## Lattice parameter a and density for a set of crystals of space group F-43m that contain iodine

For 6 crystals of space group F-43m that contain iodine, the table gives lattice parameter a and density. The values come from PET-MAD-S 1.6 calculations run in UPET 0.3.1. The mean atomic mass follows directly from each formula and is not a result of the calculations.

| crystal | a (Å) | mean atomic mass (u) | density (g/cm³) |
|---|---|---|---|
| PbBIF4 | 7.84 | 60 | 5.81 |
| SrBIF4 | 7.88 | 43 | 4.08 |
| CuRu2P2I2 | 10.72 | 83 | 6.28 |
| CsRbPtI6 | 11.42 | 131 | 5.23 |
| CsRbSnI6 | 11.67 | 122 | 4.59 |
| CsRbInAgI6 | 11.82 | 120 | 4.84 |

On the whole, lattice parameter a follows mean atomic mass: where the mean atomic mass is higher, the lattice parameter a tends to be larger. CsRbPtI6 and CsRbInAgI6 go against this: CsRbPtI6 has the higher mean atomic mass of the two (131 u against 120 u), yet its lattice parameter a is smaller, 11.42 Å against 11.82 Å. The mean lattice parameter a is 11.64 Å among the 3 crystals that contain rubidium and 8.81 Å among the others.

Such calculations leave open whether all of these crystals can be made, since some exist only on paper.